Crystals that contain rhodium: elastic constant C44 and Debye temperature

For 11 crystals that contain rhodium the elastic constant C44 and Debye temperature were computed with r2SCAN, using the unnamed code, and the results are listed below.

| crystal | C44 (GPa) | elastic Debye temperature (K) |
|---|---|---|
| RhPb (NiAs type) | 78 | 221 |
| Al2RhIr (P3m1) | 35 | 362 |
| AlCuRh (half-Heusler) | 4 | 118 |
| ScRh (CsCl type) | 58 | 367 |
| AlRh (P3m1) | 42 | 415 |
| Ta2Al5Rh (P4/mmm) | 95 | 428 |
| AgRhIr2 (P3m1) | 56 | 336 |
| PtRhRu2 (P4mm) | 183 | 466 |
| Al2RhRu (Heusler) | 129 | 564 |
| TiMnRhGe (F-43m) | 117 | 512 |
| Ti3Co4Rh (R-3m) | 57 | 401 |

Crystals with a higher Debye temperature tend to have a higher elastic constant C44 as well, though this is a tendency rather than a strict rule. An example that does not fit is AlRh against RhPb: 415 K against 221 K in Debye temperature, but 42 GPa against 78 GPa in elastic constant C44, so the elastic constant C44 of AlRh is lower. At the top end of the Debye temperature column sits Al2RhRu with 564 K. At the bottom end sits AlCuRh with 118 K.